Crystals of three elements compared by band gaps

For 10 crystals of three elements, the following table gives the band gaps as calculated with HSE06 in Quantum ESPRESSO. Before these calculations, all structures were relaxed with r2SCAN. We did not calculate the mean atomic mass. It is simply worked out from the chemical formula.

| crystal | structure | mean atomic mass (u) | band gap (eV) |
|---|---|---|---|
| Zr3HfO8 | I-42m | 48 | 5.692 |
| CsCaBr3 | cubic perovskite | 83 | 5.489 |
| MnSO4 | Cmcm | 25 | 4.826 |
| Al3B5N8 | Cm | 15 | 4.674 |
| Na2NiF6 | Fm-3m | 24 | 3.987 |
| Al6MoO12 | R-3 | 24 | 3.693 |
| ZrZnN2 | P3m1 | 46 | 3.168 |
| TiSiO4 | Cmmm | 23 | 2.656 |
| CaWS4 | I4_1/a | 59 | 1.671 |
| Sc3AlN4 | Cmmm | 27 | 1.310 |

Of all the crystals in the table, Zr3HfO8 has the largest band gap at 5.692 eV, while Sc3AlN4 has the smallest band gap at 1.310 eV. For these crystals, the band gap and the mean atomic mass appear to vary independently of each other.